Calculated density, volume per atom and minimum direct gap of crystals that contain boron

For 10 crystals that contain boron, the density, volume per atom and minimum direct gap were calculated with PBEsol using Quantum ESPRESSO. The results are collected in the following table. The mean atomic mass listed in the table is not a result of the calculations but follows directly from the chemical formula.

| crystal | density (g/cm³) | volume per atom (Å³) | mean atomic mass (u) | minimum direct gap (eV) |
|---|---|---|---|---|
| Ga5B2N7 (R3m) | 5.657 | 9.818 | 33.45 | 2.5 |
| GaBAs2 (I-42d) | 5.432 | 17.607 | 57.59 | 0.9 |
| BSbO4 (P3_121) | 4.734 | 11.493 | 32.76 | 2.5 |
| In2BP3 (Imm2) | 4.652 | 19.834 | 55.56 | 0.5 |
| BaScBO3F2 (P-62c) | 4.527 | 12.795 | 34.89 | 5.4 |
| Sc2InBN4 (P2/m) | 4.469 | 12.613 | 33.95 | 1.2 |
| ScAl2B3N6 (P31m) | 3.395 | 8.779 | 17.95 | 3.6 |
| AlB2N3 (P6_3mc) | 3.392 | 7.394 | 15.10 | 4.9 |
| B7P2N5 (I-4m2) | 3.362 | 7.327 | 14.83 | 0.9 |
| LiSiBO4 (I-4) | 2.752 | 9.469 | 15.69 | 7.0 |

Of the crystals in the table, In2BP3 has the largest volume per atom at 19.834 Å³, and B7P2N5 the smallest at 7.327 Å³. A larger volume per atom mostly goes together with a higher mean atomic mass in this table.

Not every pair follows the trend, however. BSbO4 has a larger volume per atom than Ga5B2N7, with 11.493 Å³ compared with 9.818 Å³, but its mean atomic mass of 32.76 u is lower than the 33.45 u of Ga5B2N7. Averaged over the 5 crystals that contain nitrogen, the volume per atom is 9.186 Å³. For the others, the average is 14.240 Å³.